### Surface energy, minimum direct gap, ionisation energy and electron affinity: results for films with (11-20) faces

Here are the calculated surface energy, minimum direct gap, ionisation energy and electron affinity of 10 films with (11-20) faces. Method: PBEsol, run in VASP.

| crystal | crystal structure | film | surface energy (J/m²) | minimum direct gap (eV) | ionisation energy (eV) | electron affinity (eV) |
|---|---|---|---|---|---|---|
| LiAlS2(11-20) | R3m | 7.5 Å | 0.4 | 2.653 | 6.1 | 3.611 |
| Zn3Cd2S5(11-20) | R3m | 3.9 Å | 0.3 | 2.602 | 6.1 | 3.538 |
| AlCdAsSe(11-20) | R3m | 4.1 Å | 0.4 | 2.248 | 5.8 | 3.560 |
| Y2SO2(11-20) | P-3m1 | 5.6 Å | 1.3 | 2.141 | 4.2 | 2.139 |
| ScInO3(11-20) | R3c | 10.8 Å | 1.4 | 2.100 | 6.6 | 4.537 |
| Cd2TeSe(11-20) | R3m | 4.5 Å | 0.2 | 1.926 | 5.5 | 3.623 |
| Zn3Te2Se(11-20) | P3m1 | 8.4 Å | 0.3 | 1.732 | 5.3 | 3.599 |
| Al2GaIn2P5(11-20) | R3m | 8.0 Å | 0.8 | 1.586 | 5.5 | 4.203 |
| Ca2SbBr(11-20) | P-6m2 | 7.9 Å | 0.3 | 1.331 | 3.9 | 2.746 |
| K2ZnCdBi2(11-20) | P-6m2 | 9.6 Å | 0.4 | 0.625 | 3.9 | 3.234 |

- A larger minimum direct gap tends to go with a higher ionisation energy.
- Y2SO2(11-20) and Al2GaIn2P5(11-20) break the trend. With 2.141 eV, the minimum direct gap of Y2SO2(11-20) is larger than the 1.586 eV of Al2GaIn2P5(11-20). The ionisation energy of Y2SO2(11-20) is lower, though: 4.2 eV against 5.5 eV.
- This also happens for AlCdAsSe(11-20) and ScInO3(11-20). AlCdAsSe(11-20) has the larger minimum direct gap, 2.248 eV compared with 2.100 eV. Still, the ionisation energy of AlCdAsSe(11-20) is lower, 5.8 eV compared with 6.6 eV.
- Y2SO2(11-20) and ScInO3(11-20) match closely in minimum direct gap, at 2.141 eV and 2.100 eV. In ionisation energy they differ clearly, at 4.2 eV and 6.6 eV.